Properties of crystals of space group R-3 that contain oxygen: mean nearest-neighbour distance and density

For each of 10 crystals of space group R-3 that contain oxygen, the table records the mean nearest-neighbour distance and density as calculated with PET-OMat-S in UPET.

```
crystal,mean nearest-neighbour distance (Å),density (g/cm³)
LiNiPO4,1.663,3.4
AlCoO3,1.875,5.1
HfFeO3,2.062,7.7
La2HfPbO6,2.200,7.6
MgSnO3,2.065,5.4
MgSiO3,1.830,3.7
TiFeO3,1.930,4.6
La2MnCoO6,2.044,6.7
MgGeO3,1.920,4.8
CaLa2FeO6,2.061,5.8
```

No crystal in the table exceeds the mean nearest-neighbour distance of La2HfPbO6, which is 2.200 Å, and none falls below that of LiNiPO4, which is 1.663 Å. As a rule, though not without exceptions, the crystals whose density is higher also have the larger mean nearest-neighbour distance. The tendency does not hold for AlCoO3 and TiFeO3. With a density of 5.1 g/cm³, AlCoO3 exceeds TiFeO3 (4.6 g/cm³), while its mean nearest-neighbour distance of 1.875 Å is smaller than the 1.930 Å of TiFeO3. The mean nearest-neighbour distance increases steadily along the series MgSiO3 1.830 Å, MgGeO3 1.920 Å, MgSnO3 2.065 Å, in which one element is replaced by the next below it in its group.